In this example, SIESTA and PBE were used to calculate the band gap, volume per atom and formation energy for 8 crystals that contain tellurium, and the results are collected in the table below. A general point about PBE: its band gaps are usually smaller than those found in measurements. Remember that densities calculated with PBE are usually slightly too low, because the volumes come out slightly larger than measured.

| crystal | structure | band gap (eV) | volume per atom (Å³) | formation energy (eV/atom) |
|---|---|---|---|---|
| Cu3TeC | Pmmm | 0.0 | 15.767 | 0.5697 |
| Y2PTe2S | P-3m1 | 0.0 | 25.002 | -0.9012 |
| LuGa3Te4 | I422 | 0.0 | 27.108 | -0.4127 |
| LaGa3Te4 | I422 | 0.0 | 28.762 | -0.6050 |
| SnPbTeS | R3m | 0.3 | 30.414 | -0.4476 |
| MgHgTeSe | Pmm2 | 0.6 | 31.499 | -0.6717 |
| LaInTeS | R3m | 1.1 | 33.364 | -1.3258 |
| Sr2GeTe3 | P-3m1 | 1.0 | 34.409 | -1.2266 |

One trend stands out: when the volume per atom is larger, the band gap is in most cases larger too. Looking closely, Sr2GeTe3 and LaInTeS do not fit the pattern. The volume per atom is 34.409 Å³ for Sr2GeTe3 and 33.364 Å³ for LaInTeS, while the band gap is 1.0 eV for Sr2GeTe3 and 1.1 eV for LaInTeS, so the band gap of Sr2GeTe3 is smaller.